# Screening crystals of three elements by volume per atom and density of states near the Fermi level

The volume per atom and density of states near the Fermi level shown below for 12 crystals of three elements were calculated with LAK, with every run done in VASP 6.6.1.

```
crystal                     volume per atom (Å³)  DOS within 0.2 eV of the Fermi level (states/eV per atom)
CsZnH3 (cubic perovskite)                 14.498                                                       0.06
BaMgGe (P4/nmm)                           29.603                                                       0.08
HfTiB4 (P6/mmm)                            9.348                                                       0.12
ZrTiC2 (R-3m)                             11.869                                                       0.13
TlHgBr3 (cubic perovskite)                35.552                                                       0.14
Ta3AlC4 (Cmmm)                            10.937                                                       0.25
MgPtSb (half-Heusler)                     21.268                                                       0.40
Ba2NbO4 (I4/mmm)                          16.614                                                       0.42
VMoN2 (P-6m2)                              9.600                                                       0.56
Ga3Ir4Si (Im-3m)                          14.003                                                       0.72
NbMo2N3 (P-6)                             11.373                                                       0.78
TiMoSi (half-Heusler)                     18.315                                                       0.82
```

The density of states near the Fermi level ranges from 0.06 states/eV per atom for CsZnH3 to 0.82 states/eV per atom for TiMoSi. Across the table, the density of states near the Fermi level does not follow the volume per atom in any obvious way. The 3 crystals that contain molybdenum have a mean density of states near the Fermi level of 0.72 states/eV per atom, compared with 0.26 states/eV per atom for the rest.